The following table lists 6 crystals of space group Fm-3m that contain oxygen together with their minimum direct gap, density and lattice parameter a, values that were obtained from PBE+U calculations carried out in Quantum ESPRESSO 7.5.

<table>
<tr><th>crystal</th><th>minimum direct gap (eV)</th><th>density (g/cm³)</th><th>a (Å)</th></tr>
<tr><td>Ca2TiPbO6</td><td>1.9</td><td>5.33</td><td>8.13</td></tr>
<tr><td>Sr2TiPbO6</td><td>1.7</td><td>6.30</td><td>8.22</td></tr>
<tr><td>TiSnPb2O6</td><td>2.5</td><td>8.45</td><td>8.10</td></tr>
<tr><td>SrTi2PbO6</td><td>2.3</td><td>6.52</td><td>7.91</td></tr>
<tr><td>Ba2TiPbO6</td><td>1.3</td><td>7.10</td><td>8.36</td></tr>
<tr><td>BaSrTi2O6</td><td>2.1</td><td>5.41</td><td>8.00</td></tr>
</table>

The lattice parameter a and the minimum direct gap tend to run in opposite directions here: a larger lattice parameter a usually goes together with a smaller minimum direct gap. TiSnPb2O6 runs against this tendency: its lattice parameter a of 8.10 Å is larger than that of SrTi2PbO6 (7.91 Å), yet its minimum direct gap, 2.5 eV, is larger than the 2.3 eV found for SrTi2PbO6.

It should be kept in mind that such calculations do not establish whether every one of these crystals can be synthesised, and some are known only as hypothetical structures.